Minimum direct gaps of crystals of two elements from calculation

The table below collects the calculated minimum direct gaps of 9 crystals of two elements, obtained with HSE06 in PySCF. Before these calculations, the structures were relaxed with another method, PBE. Mean atomic masses are taken from the formula rather than from the calculations.

| crystal | mean atomic mass (u) | minimum direct gap (eV) |
|---|---|---|
| HgSe (P3_221) | 139.8 | 1.83 |
| Si5Sn3 (Pm) | 62.1 | 0.64 |
| SiGe3 (P3m1) | 61.5 | 0.75 |
| BaF2 (fluorite) | 58.4 | 8.60 |
| K2Se (antifluorite) | 52.4 | 2.99 |
| Si3Sn (P3m1) | 50.7 | 0.58 |
| SiGe (P-3m1) | 50.4 | 0.56 |
| Li2Se (antifluorite) | 31.0 | 4.31 |
| ScN (P6_3/mmc) | 29.5 | 2.29 |

Across these crystals, the mean atomic mass does not follow the minimum direct gap in any evident way. The 4 crystals that contain silicon have a mean minimum direct gap of 0.63 eV, the others one of 4.00 eV. Of the crystals listed, BaF2 has the largest minimum direct gap, 8.60 eV, and SiGe the smallest, 0.56 eV.